The Poisson's ratio and formation energy below were calculated for 12 crystals of space group Amm2 with MACE-MPA-0, using MACE 0.3.16.

```
crystal,Poisson's ratio,formation energy (eV/atom)
ScTaPb2O6,0.2851,-2.510
Ti4Cr4CN7,0.2867,-1.003
TaNbMo2P4,0.2553,-0.777
ZrHfCo4SiGe3,0.3111,-0.535
CaHfSi2,0.2322,-0.484
NaBSe2,0.3164,-0.459
Ta3B2C,0.2984,-0.336
Al3GaSb2As2,0.2908,-0.279
Al2In6SbAs7,0.3174,-0.264
LiGaNi3Cu3,0.3308,-0.121
TaNbW,0.3805,-0.053
Mn3CuAu2Sn2,0.3589,0.056
```

In most cases, a crystal with a higher Poisson's ratio also has a higher formation energy. Ti4Cr4CN7 goes against this: its Poisson's ratio is higher than that of CaHfSi2 (0.2867 against 0.2322), yet its formation energy is lower (−1.003 eV/atom against −0.484 eV/atom). Similar Poisson's ratio does not mean similar formation energy: ScTaPb2O6 and Al3GaSb2As2 have 0.2851 and 0.2908, but −2.510 eV/atom and −0.279 eV/atom.

Some of these crystals exist only on paper, and calculations like these cannot tell whether all of them can be made.